Calculations with AM05 in ABINIT supplied the volumes per atom for the 14 crystals of two elements listed here. The mean atomic mass is included for reference. It depends only on the formula and not on any calculation.

\begin{tabular}{lrrr}
\hline
crystal & structure & volume per atom (Å³) & mean atomic mass (u) \\
\hline
WSi2 & I4/mmm & 13.28 & 80 \\
TiB2 & P6/mmm & 8.37 & 23 \\
PdTe & NiAs type & 21.17 & 117 \\
SnSb & CsCl type & 26.05 & 120 \\
AlO & CsCl type & 10.20 & 21 \\
TiTe2 & CdI2 type & 25.82 & 101 \\
InTe & rock salt & 29.22 & 121 \\
TiSe & NiAs type & 16.46 & 63 \\
SrO & rock salt & 16.90 & 52 \\
PtMo & WC type & 14.93 & 146 \\
PbSe & rock salt & 28.67 & 143 \\
AgI & zinc blende & 33.90 & 117 \\
PbS & rock salt & 26.08 & 120 \\
SiC & wurtzite & 10.30 & 20 \\
\hline
\end{tabular}

Read row by row, the table suggests that the volume per atom mostly follows the mean atomic mass upward. The tendency does not hold everywhere. For PtMo, the mean atomic mass is 146 u, above the 117 u of AgI, but the volume per atom of PtMo, 14.93 Å³, is smaller than that of AgI, 33.90 Å³. The spread in volume per atom is bounded by TiB2, at 8.37 Å³, and AgI, at 33.90 Å³.